## Calculated net spin moment per atom and formation energy for crystals that contain sodium

The table lists the net spin moment per atom and formation energy of 17 crystals that contain sodium, calculated with PBE+U in VASP. The mean atomic mass was not a result of the calculations but followed from the chemical formula.

| crystal | structure | net moment per atom (μB) | formation energy (eV/atom) | mean atomic mass (u) |
|---|---|---|---|---|
| Na3Mn2O4 | Fddd | 1.00 | -1.769 | 27 |
| NaV7O12 | R-3 | 0.60 | -2.383 | 29 |
| NaZrMnF7 | Cmcm | 0.50 | -3.540 | 30 |
| Na4V7NiO16 | Pm | 0.39 | -2.342 | 27 |
| Na5Cr2Ni4O12 | P-1 | 0.39 | -1.608 | 28 |
| Na2MnZnF7 | Imma | 0.36 | -2.833 | 27 |
| Na2InCoF7 | Ima2 | 0.27 | -2.794 | 32 |
| Na2CrOF4 | Cmcm | 0.25 | -2.756 | 24 |
| NaZrNiF7 | Cmcm | 0.20 | -3.324 | 31 |
| Na3V3CrO8 | C2/m | 0.13 | -2.345 | 27 |
| Na2VP2O8 | P4bm | 0.08 | -2.606 | 22 |
| Na5Mn3AgO6 | C2/c | 0.00 | -1.555 | 32 |
| Na5MnF8 | C2/m | 0.00 | -2.923 | 23 |
| NaV3O8 | P2_1/m | 0.00 | -2.348 | 25 |
| NaCoAgO2 | C2/m | 0.00 | -1.122 | 44 |
| K2Na2Mn3O6 | P-1 | 0.00 | -1.789 | 30 |
| NaFeF4 | P2_1/c | 0.00 | -2.823 | 26 |

For NaV7O12 and Na3V3CrO8, the formation energy was almost equal (-2.383 eV/atom against -2.345 eV/atom), whereas the net spin moment per atom differed clearly (0.60 μB against 0.13 μB). No clear relation between the formation energy and the net spin moment per atom was found in this table.

It should be kept in mind that such calculations did not determine whether each of these crystals can be made, as some are purely hypothetical.